For 7 films with (010) faces, we calculated the electron affinity and band gap with PBE in CP2K, and the results are collected in the table below. All calculations were performed on structures relaxed beforehand with r2SCAN.

```
crystal         crystal structure    film  electron affinity (eV)  band gap (eV)
NaHO(010)                  P2_1/m  10.1 Å                    1.36          2.644
NbVO5(010)                     Cm   3.7 Å                    4.67          2.266
Au2O3(010)                   Fdd2   6.4 Å                    6.37          0.204
Ta2O5(010)                   Cmmm  19.7 Å                    4.57          0.960
Sr3P4(010)                   Fdd2  12.9 Å                    2.30          0.948
ScAlIn2N4(010)                 Cm   8.5 Å                    3.64          1.187
La3LuO6(010)                   Cm   7.7 Å                    1.20          2.780
```

A larger electron affinity mostly goes together with a smaller band gap. For NbVO5(010) and Sr3P4(010), the trend does not hold: the electron affinity is 4.67 eV for NbVO5(010) and 2.30 eV for Sr3P4(010), whereas the band gap is 2.266 eV and 0.948 eV, respectively, so the band gap of NbVO5(010) is larger. The band gap ranges from 0.204 eV for Au2O3(010) to 2.780 eV for La3LuO6(010).